## Computed surface energy and density of states near the Fermi level across films that contain gallium

Here you will find 14 films that contain gallium with their surface energy and density of states near the Fermi level, each value calculated using PBEsol as implemented in GPAW.

<table>
<tr><th>crystal</th><th>crystal structure</th><th>film</th><th>surface energy (J/m²)</th><th>DOS within 0.2 eV of the Fermi level (states/eV per atom)</th></tr>
<tr><td>GaCu2Bi(11-20)</td><td>P-6m2</td><td>6.1 Å</td><td>0.85</td><td>0.62</td></tr>
<tr><td>LiGaPd2(110)</td><td>Heusler</td><td>8.4 Å</td><td>1.26</td><td>0.44</td></tr>
<tr><td>AlGaAu(110)</td><td>P4mm</td><td>10.8 Å</td><td>0.81</td><td>0.31</td></tr>
<tr><td>ZnAl2Ga2Pt(010)</td><td>R3m</td><td>6.3 Å</td><td>1.16</td><td>0.47</td></tr>
<tr><td>Al2GaCo2(11-20)</td><td>P3m1</td><td>8.0 Å</td><td>1.89</td><td>0.87</td></tr>
<tr><td>Nb4GaSe8(001)</td><td>F-43m</td><td>10.4 Å</td><td>0.41</td><td>0.40</td></tr>
<tr><td>Ga3Co(100)</td><td>P4_2/mnm</td><td>12.4 Å</td><td>1.77</td><td>0.53</td></tr>
<tr><td>MgZrGaRu(110)</td><td>F-43m</td><td>6.8 Å</td><td>1.61</td><td>0.76</td></tr>
<tr><td>Ti2Ga(11-20)</td><td>P6_3/mmc</td><td>9.0 Å</td><td>2.01</td><td>1.37</td></tr>
<tr><td>YGa3Pt(100)</td><td>I-4m2</td><td>4.1 Å</td><td>1.25</td><td>0.72</td></tr>
<tr><td>Al5Ga(100)</td><td>C2/m</td><td>6.0 Å</td><td>1.09</td><td>0.42</td></tr>
<tr><td>AlGa4Bi5(100)</td><td>Imm2</td><td>6.7 Å</td><td>0.44</td><td>0.16</td></tr>
<tr><td>V4GaS8(001)</td><td>F-43m</td><td>9.5 Å</td><td>0.47</td><td>0.62</td></tr>
<tr><td>GaIn2Te2Se(11-20)</td><td>P3m1</td><td>4.2 Å</td><td>0.27</td><td>0.30</td></tr>
</table>

The density of states near the Fermi level spans a range from 0.16 states/eV per atom for AlGa4Bi5(100) up to 1.37 states/eV per atom for Ti2Ga(11-20), which mark the lowest and highest values in the set. Looking down the table, you will see that a higher surface energy mostly comes with a higher density of states near the Fermi level, although not in every case. A case that breaks the pattern is GaCu2Bi(11-20). Its density of states near the Fermi level of 0.62 states/eV per atom is higher than the 0.44 states/eV per atom of LiGaPd2(110), and yet its surface energy, at 0.85 J/m², is lower than the 1.26 J/m² of LiGaPd2(110).